Computed volume per atom, density and Young's modulus for crystals of space group P-3m1

The table below lists the volume per atom, density and Young's modulus of 15 crystals of space group P-3m1. I calculated all values with PBEsol in Quantum ESPRESSO.

```
crystal    volume per atom (Å³)  density (g/cm³)  Young's modulus (GPa)
Ba3ZnCd2                  34.62            5.614                  37.69
CaMg2Sb2                  27.75            3.975                  68.33
SrCa2P2                   27.67            2.757                  60.55
SrCa2Se3                  26.71            4.194                  80.05
Y3Ag2Ir                   21.52            8.677                  95.88
Sc3Au2Pt                  18.30           10.950                 113.30
MgZn2P2                   16.92            4.259                 109.20
SrGa2H2                   14.99            5.075                 108.47
Sc2AlNi3                  13.99            5.796                 143.22
GaTlAg2O4                 13.81            8.325                  72.85
RhRu                      13.44           12.604                 398.54
Ga3NiRu2                  12.88           10.100                 236.05
Hf2CN4                    12.18            8.281                  93.52
AlGaAg2O4                 11.46            6.817                 148.63
Hf2TiN3                   10.72           11.535                 442.02
```

Crystals with a higher Young's modulus mostly have a smaller volume per atom. The tendency does not hold for Sc3Au2Pt and GaTlAg2O4: although the Young's modulus of Sc3Au2Pt (113.30 GPa) is higher than that of GaTlAg2O4 (72.85 GPa), the volume per atom of Sc3Au2Pt (18.30 Å³) is larger than that of GaTlAg2O4 (13.81 Å³). The same happens for Sc2AlNi3 and Hf2CN4. Of the two, Sc2AlNi3 has the higher Young's modulus (143.22 GPa, compared with 93.52 GPa for Hf2CN4), and still its volume per atom, 13.99 Å³, is larger than the 12.18 Å³ I get for Hf2CN4. In this table Hf2TiN3 has the highest Young's modulus, 442.02 GPa, and Ba3ZnCd2 the lowest, 37.69 GPa.